Comparing point defects in crystals that contain aluminium by defect formation energy, outward shift of the neighbours and density of states near the Fermi level

The table below lists the defect formation energy, outward shift of the neighbours and density of states near the Fermi level of 17 point defects in crystals that contain aluminium, all calculated with r2SCAN in VASP 6.6.1.

```json
[
  {"crystal": "AlIn2SbP2", "crystal structure": "P-3m1", "defect": "Al vacancy, cell of 23 atoms", "defect formation energy (eV)": 1.9, "mean outward shift of neighbours (Å)": 0.126, "DOS within 0.4 eV of the Fermi level (states/eV per atom)": 0.4},
  {"crystal": "Al4CuRu", "crystal structure": "P4/mmm", "defect": "Cu vacancy, cell of 23 atoms", "defect formation energy (eV)": 1.1, "mean outward shift of neighbours (Å)": 0.033, "DOS within 0.4 eV of the Fermi level (states/eV per atom)": 0.5},
  {"crystal": "TiNbAlC", "crystal structure": "P-3m1", "defect": "Nb vacancy, cell of 31 atoms", "defect formation energy (eV)": 4.3, "mean outward shift of neighbours (Å)": 0.018, "DOS within 0.4 eV of the Fermi level (states/eV per atom)": 0.4},
  {"crystal": "BaAl9Fe2", "crystal structure": "P6/mmm", "defect": "Al vacancy (10-fold site), cell of 23 atoms", "defect formation energy (eV)": 2.1, "mean outward shift of neighbours (Å)": 0.017, "DOS within 0.4 eV of the Fermi level (states/eV per atom)": 0.5},
  {"crystal": "Ti6Al16Ir7", "crystal structure": "Fm-3m", "defect": "Ti-on-Al antisite (13-fold site), cell of 29 atoms", "defect formation energy (eV)": -0.2, "mean outward shift of neighbours (Å)": 0.013, "DOS within 0.4 eV of the Fermi level (states/eV per atom)": 0.4},
  {"crystal": "TiAl6W", "crystal structure": "C2/m", "defect": "Ti-on-Al antisite (next to 8 Al, 2 Ti and 2 W), cell of 24 atoms", "defect formation energy (eV)": 0.0, "mean outward shift of neighbours (Å)": 0.011, "DOS within 0.4 eV of the Fermi level (states/eV per atom)": 0.3},
  {"crystal": "AlRe2B2", "crystal structure": "Cmmm", "defect": "Al vacancy, cell of 24 atoms", "defect formation energy (eV)": 1.4, "mean outward shift of neighbours (Å)": -0.011, "DOS within 0.4 eV of the Fermi level (states/eV per atom)": 0.3},
  {"crystal": "AlCo", "crystal structure": "CsCl type", "defect": "Co-on-Al antisite, cell of 32 atoms", "defect formation energy (eV)": 0.6, "mean outward shift of neighbours (Å)": -0.017, "DOS within 0.4 eV of the Fermi level (states/eV per atom)": 0.4},
  {"crystal": "Al4W", "crystal structure": "Cm", "defect": "W-on-Al antisite (site 6 of 7), cell of 30 atoms", "defect formation energy (eV)": 0.8, "mean outward shift of neighbours (Å)": -0.020, "DOS within 0.4 eV of the Fermi level (states/eV per atom)": 0.3},
  {"crystal": "Be2AlGaIr4", "crystal structure": "R-3m", "defect": "Ir vacancy (next to 1 Al, 4 Be and 3 Ga), cell of 31 atoms", "defect formation energy (eV)": 2.1, "mean outward shift of neighbours (Å)": -0.026, "DOS within 0.4 eV of the Fermi level (states/eV per atom)": 0.3},
  {"crystal": "Al3Pd2", "crystal structure": "P-3m1", "defect": "Pd vacancy, cell of 29 atoms", "defect formation energy (eV)": 0.8, "mean outward shift of neighbours (Å)": -0.030, "DOS within 0.4 eV of the Fermi level (states/eV per atom)": 0.3},
  {"crystal": "ScAl2P3", "crystal structure": "P-6m2", "defect": "Al-on-Sc antisite, cell of 24 atoms", "defect formation energy (eV)": 3.1, "mean outward shift of neighbours (Å)": -0.036, "DOS within 0.4 eV of the Fermi level (states/eV per atom)": 0.2},
  {"crystal": "Al5Ni", "crystal structure": "P2/m", "defect": "Ni-on-Al antisite (next to 8 Al and 4 Ni), cell of 36 atoms", "defect formation energy (eV)": -0.1, "mean outward shift of neighbours (Å)": -0.037, "DOS within 0.4 eV of the Fermi level (states/eV per atom)": 0.3},
  {"crystal": "AlCu", "crystal structure": "C2/m", "defect": "Cu vacancy (site 1 of 3), cell of 29 atoms", "defect formation energy (eV)": 0.7, "mean outward shift of neighbours (Å)": -0.055, "DOS within 0.4 eV of the Fermi level (states/eV per atom)": 0.2},
  {"crystal": "NaAlSi", "crystal structure": "P4/nmm", "defect": "Si-on-Al antisite, cell of 24 atoms", "defect formation energy (eV)": 0.8, "mean outward shift of neighbours (Å)": -0.062, "DOS within 0.4 eV of the Fermi level (states/eV per atom)": 0.1},
  {"crystal": "SrAl2Si2", "crystal structure": "P-3m1", "defect": "Si-on-Al antisite, cell of 30 atoms", "defect formation energy (eV)": 0.9, "mean outward shift of neighbours (Å)": -0.092, "DOS within 0.4 eV of the Fermi level (states/eV per atom)": 0.1},
  {"crystal": "Al3InC3", "crystal structure": "P-6m2", "defect": "Al-on-In antisite, cell of 28 atoms", "defect formation energy (eV)": -0.7, "mean outward shift of neighbours (Å)": -0.211, "DOS within 0.4 eV of the Fermi level (states/eV per atom)": 0.2}
]
```

A higher density of states near the Fermi level tends to go with a larger outward shift of the neighbours in this table. The trend is not without exceptions. The density of states near the Fermi level of the Al vacancy in BaAl9Fe2 is higher than that of the Al vacancy in AlIn2SbP2, 0.5 states/eV per atom compared with 0.4 states/eV per atom, but the outward shift of the neighbours of the Al vacancy in BaAl9Fe2 is smaller: 0.017 Å against 0.126 Å. Another pair that goes against the trend is the Co-on-Al antisite in AlCo and the Ti-on-Al antisite in TiAl6W. Although the Co-on-Al antisite in AlCo has a higher density of states near the Fermi level (0.4 states/eV per atom, against 0.3 states/eV per atom for the Ti-on-Al antisite in TiAl6W), its outward shift of the neighbours is smaller: -0.017 Å as opposed to 0.011 Å. The Al vacancy in AlIn2SbP2 has the largest outward shift of the neighbours in the table, 0.126 Å, and the Al-on-In antisite in Al3InC3 the smallest outward shift of the neighbours, -0.211 Å.